Below we give the bulk modulus, formation energy and Young's modulus for 10 crystals of four elements, as calculated with SevenNet-0 in SevenNet.

<table>
<tr><th>crystal</th><th>structure</th><th>bulk modulus (GPa)</th><th>formation energy (eV/atom)</th><th>Young's modulus (GPa)</th></tr>
<tr><td>ScTa2GaO8</td><td>Cm</td><td>107.8</td><td>-2.720</td><td>104.5</td></tr>
<tr><td>Cs2PNO6</td><td>Pm</td><td>14.0</td><td>-1.569</td><td>11.9</td></tr>
<tr><td>BaSrTa2O6</td><td>Amm2</td><td>126.3</td><td>-2.712</td><td>138.6</td></tr>
<tr><td>Mn2ZnAl4Ni</td><td>Pmmm</td><td>128.4</td><td>-0.295</td><td>114.2</td></tr>
<tr><td>AlInAsP</td><td>P3m1</td><td>65.3</td><td>-0.370</td><td>69.8</td></tr>
<tr><td>Li2Ga2TeS3</td><td>C2</td><td>35.1</td><td>-0.913</td><td>38.8</td></tr>
<tr><td>Zn2Al3InO8</td><td>Cm</td><td>168.1</td><td>-2.288</td><td>167.0</td></tr>
<tr><td>TaNbCN</td><td>P3m1</td><td>273.3</td><td>-0.756</td><td>224.6</td></tr>
<tr><td>Hf2TiC2O</td><td>I4/mmm</td><td>232.3</td><td>-1.496</td><td>314.4</td></tr>
<tr><td>Mo4BP2C</td><td>P-3m1</td><td>280.1</td><td>-0.525</td><td>169.3</td></tr>
</table>

Mn2ZnAl4Ni has the highest formation energy in the table (-0.295 eV/atom), and ScTa2GaO8 has the lowest formation energy (-2.720 eV/atom). No systematic connection between bulk modulus and formation energy appears in these data.

The 5 crystals that contain oxygen have a mean formation energy of -2.157 eV/atom, and the remaining ones a mean formation energy of -0.572 eV/atom. BaSrTa2O6 and Mn2ZnAl4Ni have nearly the same bulk modulus (126.3 GPa and 128.4 GPa) but clearly different formation energy (-2.712 eV/atom and -0.295 eV/atom).